# Change in volume per atom and distance to the site's neighbours of point defects in crystals that contain selenium

Listed below are change in volume per atom and distance to the site's neighbours of 16 point defects in crystals that contain selenium. All values were calculated with rVV10 using the unnamed plane-wave code.

```
crystal       crystal structure                      defect  change in volume (%)  mean distance to neighbours (Å)
TiSe5                      Cmcm                      10% Bi                  1.92                           2.9890
Ge2Sb4Te7Se                  Cm  Bi-doped, cell of 28 atoms                  0.59                           3.1614
TiSnSe4                    P3m1  Ga-doped, cell of 24 atoms                 -2.92                           2.6454
Bi2Se3                     R-3m  Ca-doped, cell of 35 atoms                 -0.75                           2.9862
NbSe2                  P6_3/mmc  Sb-doped, cell of 54 atoms                  0.17                           2.9021
Hf2TeSeS2                  P3m1   Y-doped, cell of 24 atoms                  0.88                           2.7706
GaTlSeS                   P-6m2  Fe-doped, cell of 32 atoms                 -0.95                           2.3715
HgSe                     P3_221  Pt-doped, cell of 24 atoms                 -2.96                           2.5208
GeSb2Te2Se2                 R3m                      25% As                 -1.40                           2.7933
In2SeS                      R3m  As-doped, cell of 32 atoms                  0.70                           2.6361
W4Te7Se                    P3m1  Sb-doped, cell of 36 atoms                  2.73                           2.9910
GaGe2SbTe4Se               P3m1  Bi-doped, cell of 36 atoms                  0.68                           3.1682
Sn2SeS                   Pmn2_1                      25% Al                 -2.48                           2.4270
InBi3Se6                     Cm  Ti-doped, cell of 30 atoms                 -2.00                           2.6955
SnSb4Se7                  P-3m1  Br-doped, cell of 48 atoms                  1.18                           3.1668
W2Mo2Te7Se                   Pm  Bi-doped, cell of 24 atoms                 -0.63                           2.8918
```

Distance to the site's neighbours ranges from 2.3715 Å for Fe-doped GaTlSeS to 3.1682 Å for Bi-doped GaGe2SbTe4Se. Crystals with a larger change in volume per atom mostly have a larger distance to the site's neighbours as well. The tendency fails for As-doped In2SeS and Ca-doped Bi2Se3: change in volume per atom 0.70 % against -0.75 %, distance to the site's neighbours 2.6361 Å against 2.9862 Å. The crystal with the larger change in volume per atom, As-doped In2SeS, has the smaller distance to the site's neighbours. The tendency likewise fails for TiSe5 with 10% Bi against Bi-doped GaGe2SbTe4Se: a larger change in volume per atom (1.92 % against 0.68 %) goes with a smaller distance to the site's neighbours (2.9890 Å against 3.1682 Å). The 4 crystals that contain sulfur have a mean distance to the site's neighbours of 2.5513 Å, the others one of 2.9093 Å.